**Films that contain selenium: work function and density of states near the Fermi level**

The table below lists the work function and density of states near the Fermi level of 9 films that contain selenium, as calculated with PBEsol in GPAW.

```
crystal	crystal structure	film	work function (eV)	DOS within 0.2 eV of the Fermi level (states/eV per atom)
LuSe(110)	–	10 Å, Lu at the surface	3.41	0.738
Si5Se2O8(100)	–	10 Å, Se at the surface	3.71	0.070
Ni3TeSe2(11-20)	–	10 Å, Te at the surface	4.59	0.527
CdSe(110)	rock salt	9.9 Å	4.92	0.217
NiSe(11-20)	R3m	19.7 Å	4.95	0.523
Ir2SeO3(100)	–	9 Å, Se at the surface	4.99	0.600
AuSe(010)	–	8 Å, Au at the surface	5.00	0.283
Pt3Se4S2(010)	C2/m	3.7 Å	5.05	0.379
CuSe(110)	–	8 Å, Se at the surface	5.59	0.862
```

For this set, the work function and the density of states near the Fermi level appear to be unrelated. The work function ranges from 3.41 eV for LuSe(110) to 5.59 eV for CuSe(110). With work function values of 4.99 eV and 5.00 eV, Ir2SeO3(100) and AuSe(010) are close in this respect. Their densities of states near the Fermi level, 0.600 states/eV per atom and 0.283 states/eV per atom, are not.